### Results for point defects in crystals that contain zirconium: substitution energy and change in volume per atom

This table holds substitution energy and change in volume per atom of 13 point defects in crystals that contain zirconium, each computed with PBE+D3(BJ) using VASP 6.6.1.

```
crystal      crystal structure                      defect  substitution energy (eV)  change in volume (%)
ZrHf3Te3Se5                 Pm  Cl-doped, cell of 24 atoms                     -0.54                -0.468
ZrHf3SeS7                   Cm  Nb-doped, cell of 24 atoms                      2.16                -1.954
ZrHf2Se6                 P-3m1  Bi-doped, cell of 36 atoms                      4.12                 1.115
ZrPdWS6                     Cm  Se-doped, cell of 27 atoms                      0.33                 0.509
ZrPtS4                    P3m1  Bi-doped, cell of 24 atoms                      4.88                -0.065
ZrSnSeS3                  P3m1  In-doped, cell of 24 atoms                      0.65                -1.617
ZrSnSe4                  P-3m1  Bi-doped, cell of 24 atoms                      0.97                 1.435
ZrSe2                CdI2 type  Ta-doped, cell of 27 atoms                      1.83                -2.074
Zr2HfSeS5                 P3m1  As-doped, cell of 36 atoms                      2.05                -0.583
ZrHfSe4                  P-3m1  Cl-doped, cell of 36 atoms                     -0.48                -0.567
ZrHf2TeSe5                P3m1  Bi-doped, cell of 36 atoms                      1.35                -0.333
ZrSeS                    P-6m2  Sb-doped, cell of 24 atoms                      1.90                -1.782
ZrS2                 CdI2 type  Cl-doped, cell of 27 atoms                     -0.39                 0.057
```

The substitution energy ranges from -0.54 eV for Cl-doped ZrHf3Te3Se5 to 4.88 eV for Bi-doped ZrPtS4. No clear link between the substitution energy and the change in volume per atom is visible here. Neutral defects only, with the pure elements as the source and sink of atoms.